Films that contain oxygen: computed band gap, electron affinity and ionisation energy

We look at 14 films that contain oxygen in this table. The band gap, electron affinity and ionisation energy were calculated with PBE+D3(BJ), using SIESTA 5.4.2. The structures used here come from an earlier relaxation with PBE.

```json
[
  {"crystal": "CdSO4(100)", "crystal structure": "Pmn2_1", "film": "9.9 Å", "band gap (eV)": 2.68, "electron affinity (eV)": 4.6, "ionisation energy (eV)": 7.327},
  {"crystal": "LaLuO3(001)", "crystal structure": "Pnma", "film": "5.8 Å", "band gap (eV)": 3.21, "electron affinity (eV)": 1.8, "ionisation energy (eV)": 5.029},
  {"crystal": "MgGeO3(001)", "crystal structure": "C2/c", "film": "10.3 Å", "band gap (eV)": 2.09, "electron affinity (eV)": 4.4, "ionisation energy (eV)": 6.463},
  {"crystal": "Ga2O3(110)", "crystal structure": "C2/m", "film": "9.0 Å", "band gap (eV)": 1.81, "electron affinity (eV)": 5.0, "ionisation energy (eV)": 6.768},
  {"crystal": "GeO2(100)", "crystal structure": "rutile", "film": "9.0 Å", "band gap (eV)": 1.77, "electron affinity (eV)": 6.3, "ionisation energy (eV)": 8.113},
  {"crystal": "Mg3ZnO4(110)", "crystal structure": "P4/mmm", "film": "10.7 Å", "band gap (eV)": 2.58, "electron affinity (eV)": 2.2, "ionisation energy (eV)": 4.809},
  {"crystal": "AlGaCu2O4(11-20)", "crystal structure": "P-3m1", "film": "5.9 Å", "band gap (eV)": 1.07, "electron affinity (eV)": 3.9, "ionisation energy (eV)": 4.997},
  {"crystal": "SiGeN2O(010)", "crystal structure": "Cm", "film": "7.5 Å", "band gap (eV)": 1.39, "electron affinity (eV)": 5.0, "ionisation energy (eV)": 6.353},
  {"crystal": "LaAgO2(11-20)", "crystal structure": "P6_3/mmc", "film": "5.8 Å", "band gap (eV)": 2.22, "electron affinity (eV)": 1.5, "ionisation energy (eV)": 3.690},
  {"crystal": "K4I2O(100)", "crystal structure": "I4/mmm", "film": "5.4 Å", "band gap (eV)": 1.74, "electron affinity (eV)": 1.0, "ionisation energy (eV)": 2.739},
  {"crystal": "Mg2ZnCdO4(11-20)", "crystal structure": "R3m", "film": "7.8 Å", "band gap (eV)": 1.34, "electron affinity (eV)": 4.3, "ionisation energy (eV)": 5.668},
  {"crystal": "MgZnO2(100)", "crystal structure": "Pmn2_1", "film": "6.6 Å", "band gap (eV)": 2.32, "electron affinity (eV)": 3.3, "ionisation energy (eV)": 5.661},
  {"crystal": "SiGeO4(100)", "crystal structure": "P2_1", "film": "13.2 Å", "band gap (eV)": 1.03, "electron affinity (eV)": 5.8, "ionisation energy (eV)": 6.817},
  {"crystal": "MgAlInO4(11-20)", "crystal structure": "R3m", "film": "8.3 Å", "band gap (eV)": 1.76, "electron affinity (eV)": 3.8, "ionisation energy (eV)": 5.597}
]
```

Crystals with a higher ionisation energy tend to have a larger electron affinity as well. MgZnO2(100) and AlGaCu2O4(11-20) break the pattern. MgZnO2(100) has the higher ionisation energy, at 5.661 eV against 4.997 eV. Its electron affinity, 3.3 eV, is smaller than the 3.9 eV of AlGaCu2O4(11-20). The 4 crystals that contain germanium have a mean ionisation energy of 6.936 eV. For the others the mean is 5.229 eV.